**Computed surface energy and mean nearest-neighbour distance for films with (001) faces**

For 13 films with (001) faces, the surface energy and mean nearest-neighbour distance were calculated with CHGNet 0.3.0 using the chgnet package, and the results are given in the table.

```
crystal      crystal structure    film  surface energy (J/m²)  mean nearest-neighbour distance (Å)
Nb(001)                    bcc   8.2 Å                    2.0                               2.8212
FeB(001)                  Pnma   6.0 Å                    1.7                               1.9164
Co(001)                    fcc   3.5 Å                    1.6                               2.3653
HfSi(001)                 Pnma  10.4 Å                    1.4                               2.5544
Cu(001)                    fcc   7.2 Å                    1.0                               2.5302
Ti(001)                    fcc  18.3 Å                    0.8                               2.8466
RhGe(001)                 Pnma  16.1 Å                    0.8                               2.4903
TiO2(001)                 Pnma  18.0 Å                    0.7                               1.8564
VO2(001)                rutile   5.7 Å                    0.6                               1.8284
Rh3Te4(001)               C2/m   5.9 Å                    0.5                               2.5871
HfNbO4(001)             I4_1/a  10.4 Å                    0.5                               1.9990
MnF2(001)               rutile   6.6 Å                    0.5                               2.0271
HfTe2(001)               Fd-3m   8.4 Å                    0.1                               2.8304
```

The mean nearest-neighbour distance is largest for Ti(001) (2.8466 Å) and smallest for VO2(001) (1.8284 Å). When the crystals are compared by surface energy, no consistent pattern in the mean nearest-neighbour distance emerges.